# Table of calculated maximum shift of a host atom and defect formation energy: point defects in crystals that contain silicon

This table gives calculated values, not measured ones: the maximum shift of a host atom and defect formation energy of 9 point defects in crystals that contain silicon, obtained with PBE in VASP 6.6.1.

| crystal | crystal structure | defect | max. shift of a host atom (Å) | defect formation energy (eV) |
|---|---|---|---|---|
| NbWMoSi6 | Imm2 | Si vacancy (next to 2 Mo, 2 Nb, 5 Si and 1 W), cell of 26 atoms | 0.11 | 2.95 |
| TiSi2 | Fddd | Si-on-Ti antisite, cell of 36 atoms | 0.11 | 2.58 |
| Si2GeN4 | Pm | N vacancy (site 4 of 8), cell of 27 atoms | 0.22 | 4.33 |
| Si3GeO8 | P2/m | O interstitial, cell of 49 atoms | 0.38 | 4.70 |
| Si2Ge3SnN8 | Pm | N-on-Ge antisite (site 2 of 3), cell of 28 atoms | 0.43 | 7.62 |
| SiCO4 | C222_1 | O interstitial, cell of 25 atoms | 0.68 | 2.15 |
| SiO2 | P2_13 | O vacancy (site 1 of 2), cell of 23 atoms | 0.79 | 1.07 |
| ZrTiSi4 | F222 | Si vacancy (next to 9 Si, 3 Ti and 2 Zr), cell of 35 atoms | 0.93 | 2.14 |
| MgAu2SiO4 | P-3m1 | Mg-on-Au antisite, cell of 32 atoms | 1.44 | −4.50 |

The defect formation energy ranges from −4.50 eV for the Mg-on-Au antisite in MgAu2SiO4 to 7.62 eV for the N-on-Ge antisite in Si2Ge3SnN8. In general, the defect formation energy falls as the maximum shift of a host atom rises, although not in every case.

The N-on-Ge antisite in Si2Ge3SnN8 departs from this tendency: its maximum shift of a host atom is larger than that of the Si-on-Ti antisite in TiSi2 (0.43 Å against 0.11 Å), yet its defect formation energy is higher (7.62 eV against 2.58 eV). Another exception involves the O interstitial in Si3GeO8 and the Si vacancy in NbWMoSi6. The maximum shift of a host atom of the O interstitial in Si3GeO8 is larger than that of the Si vacancy in NbWMoSi6, at 0.38 Å versus 0.11 Å, but its defect formation energy of 4.70 eV is higher than the 2.95 eV of the Si vacancy in NbWMoSi6. The defects are neutral, and their energies refer to atoms exchanged with the pure elements.